Table of effective electron mass, mean nearest-neighbour distance and density: crystals of two elements

BLYP+D3 calculations in SIESTA gave the effective electron mass, mean nearest-neighbour distance and density listed here for 7 crystals of two elements.

| crystal | structure | electron mass (mₑ) | mean nearest-neighbour distance (Å) | density (g/cm³) |
|---|---|---|---|---|
| ZnS | P6_3mc | 0.172 | 2.34 | 4.12 |
| CdF2 | fluorite | 0.377 | 2.38 | 5.99 |
| MgS | P6_3mc | 0.263 | 2.46 | 2.03 |
| ZnSe | wurtzite | 0.098 | 2.47 | 5.13 |
| CdS | P6_3mc | 0.125 | 2.54 | 4.75 |
| MgSe | wurtzite | 0.200 | 2.57 | 3.28 |
| BaF2 | fluorite | 0.486 | 2.71 | 4.75 |

The largest mean nearest-neighbour distance belongs to BaF2 (2.71 Å), the smallest to ZnS (2.34 Å). These data show no clear trend of mean nearest-neighbour distance with effective electron mass.